**Calculated mean nearest-neighbour distance, longitudinal speed of sound and Young's modulus of crystals of space group C2/m that contain nitrogen**

Calculations with SevenNet-l3i5 in SevenNet gave the mean nearest-neighbour distance, longitudinal speed of sound and Young's modulus of 10 crystals of space group C2/m that contain nitrogen. The table shows the results. The column for mean atomic mass does not come from the calculations. It is taken from the formula.

```
crystal,mean nearest-neighbour distance (Å),mean atomic mass (u),longitudinal speed of sound (km/s),Young's modulus (GPa)
HfWMo2N4,2.16,76.28,5.7,267
HfNb2N3,2.20,67.72,6.2,236
AlIn6N7,2.23,58.14,5.5,180
Y6GaInN8,2.38,51.88,6.7,205
Y6AlN7,2.32,47.03,7.1,236
Y6ScAlN8,2.36,44.84,7.3,236
Ga3AlN4,2.08,36.52,7.4,251
Ti4NbN5,2.12,35.44,9.0,347
Sc2AlGa3N6,2.10,34.18,7.6,237
Sc5Al2N7,2.12,26.91,9.6,332
```

Of all crystals here, Sc5Al2N7 has the highest longitudinal speed of sound, with 9.6 km/s. At the other end is AlIn6N7, with 5.5 km/s. There is an inverse trend between the mean atomic mass and the longitudinal speed of sound. Crystals with a higher mean atomic mass mostly show a lower longitudinal speed of sound. HfWMo2N4 and AlIn6N7 break the pattern. The mean atomic mass is 76.28 u for HfWMo2N4 and 58.14 u for AlIn6N7. The longitudinal speed of sound is 5.7 km/s for HfWMo2N4 and 5.5 km/s for AlIn6N7, so that of HfWMo2N4 is higher. A mean longitudinal speed of sound of 8.2 km/s holds for the 3 crystals that contain scandium. The other crystals have a mean longitudinal speed of sound of 6.8 km/s.